# Minimum direct gap, ionisation energy and electron affinity calculated for films with (11-20) faces that contain sulfur

A table of 8 films with (11-20) faces that contain sulfur is given below, with the minimum direct gap, ionisation energy and electron affinity of each. These quantities were computed with LDA, and PySCF was used for the calculations. The structures were not relaxed in these calculations. They had already been relaxed with PBEsol.

```
crystal            crystal structure    film  minimum direct gap (eV)  ionisation energy (eV)  electron affinity (eV)
Cd2SeS(11-20)                   P3m1   6.3 Å                      1.8                    6.07                   4.246
Cd2SnPb2S5(11-20)                R3m   4.0 Å                      1.8                    5.29                   3.481
Pb2SeS(11-20)                   R-3m   4.2 Å                      1.7                    5.03                   3.547
In2CS(11-20)                    P3m1   3.8 Å                      1.5                    5.50                   4.463
Sn2PbS3(11-20)                 P-3m1   4.1 Å                      1.4                    5.01                   3.747
CdS(11-20)                 NiAs type  11.5 Å                      1.0                    6.33                   5.370
Ge2SnS3(11-20)                  P3m1   5.8 Å                      0.7                    4.90                   4.366
Hg5Se4S(11-20)                   R3m   6.5 Å                      0.7                    5.50                   4.838
```

For the 3 crystals that contain lead, the minimum direct gap averages 1.6 eV. The remaining crystals average 1.1 eV. When the crystals are compared in pairs, the one with the larger minimum direct gap usually has the smaller electron affinity. An exception to this tendency is formed by Cd2SeS(11-20) and Pb2SeS(11-20). The minimum direct gap of Cd2SeS(11-20) is larger (1.8 eV against 1.7 eV), yet its electron affinity (4.246 eV) is larger than that of Pb2SeS(11-20) (3.547 eV).